**Computed minimum direct gaps for a set of crystals that contain indium**

The table lists the minimum direct gaps of 7 crystals that contain indium, calculated with optB86b-vdW in VASP 6.6.1. Before the calculations reported here, each structure was relaxed using HSE06. The mean atomic mass is fixed by the formula and does not depend on the calculations.

```
crystal    structure  minimum direct gap (eV)  mean atomic mass (u)
ScInO3        Pmn2_1                     2.58                 41.55
InCuO2          R-3m                     0.81                 52.59
Y3Sc2InN6       C2/m                     0.71                 46.29
InP         wurtzite                     0.59                 72.90
CaInAgSe3         Cm                     0.40                 83.28
MgInAgSe3         Cm                     0.24                 80.65
ZnInAsTe         R3m                     0.15                 95.68
```

- Crystals with a larger minimum direct gap tend to have a lower mean atomic mass.
- Counter to this, InCuO2 combines a larger minimum direct gap than Y3Sc2InN6 (0.81 eV against 0.71 eV) with a higher mean atomic mass (52.59 u against 46.29 u).
- Extremes of minimum direct gap: maximum 2.58 eV (ScInO3), minimum 0.15 eV (ZnInAsTe).